The Debye temperature, mean nearest-neighbour distance and Young's modulus shown here for 15 crystals that contain aluminium are calculated values. UPET was used, with PET-OMAD-S as the method.

| crystal | structure | elastic Debye temperature (K) | mean nearest-neighbour distance (Å) | Young's modulus (GPa) |
|---|---|---|---|---|
| HgAl2Se4 | I-4 | 215.4 | 2.441 | 49.4 |
| Al2Ga2In4Sb3As5 | Cm | 244.4 | 2.546 | 66.7 |
| AlCu2Ag | R3m | 251.7 | 2.527 | 71.6 |
| AlGa2In2As3P2 | Cm | 301.2 | 2.436 | 83.5 |
| Al3Ga6In2SbP12 | C2 | 313.5 | 2.385 | 71.3 |
| Al7InSb3As2P3 | Pm | 326.9 | 2.448 | 81.0 |
| SrAl2As2 | P6_3/mmc | 358.4 | 2.645 | 96.2 |
| Al3GaAs3P | R3m | 369.0 | 2.419 | 94.7 |
| Al2Ga3InP6 | Cm | 394.2 | 2.369 | 102.1 |
| Al2AsP | P2_1/m | 395.1 | 2.372 | 85.8 |
| Sc6AlInN8 | P-42m | 483.9 | 2.043 | 128.0 |
| YAlGaN3 | P3m1 | 529.9 | 2.158 | 192.9 |
| TaVAl6 | Cmmm | 543.2 | 2.665 | 218.8 |
| AlB4As5 | Imm2 | 544.7 | 2.112 | 197.9 |
| ZnAl2SnN4 | Pm | 588.1 | 1.922 | 215.6 |

- The highest Young's modulus in the table is found for TaVAl6 (218.8 GPa), the lowest for HgAl2Se4 (49.4 GPa).
- When the crystals are compared by Young's modulus, those with the higher values are mostly found to have a higher Debye temperature too.
- An exception is found for SrAl2As2 and Al2AsP: the Young's modulus of SrAl2As2 is higher (96.2 GPa against 85.8 GPa), yet its Debye temperature is lower (358.4 K against 395.1 K).
- The mean Young's modulus is 178.8 GPa for the 3 crystals that contain nitrogen and 101.6 GPa for all others.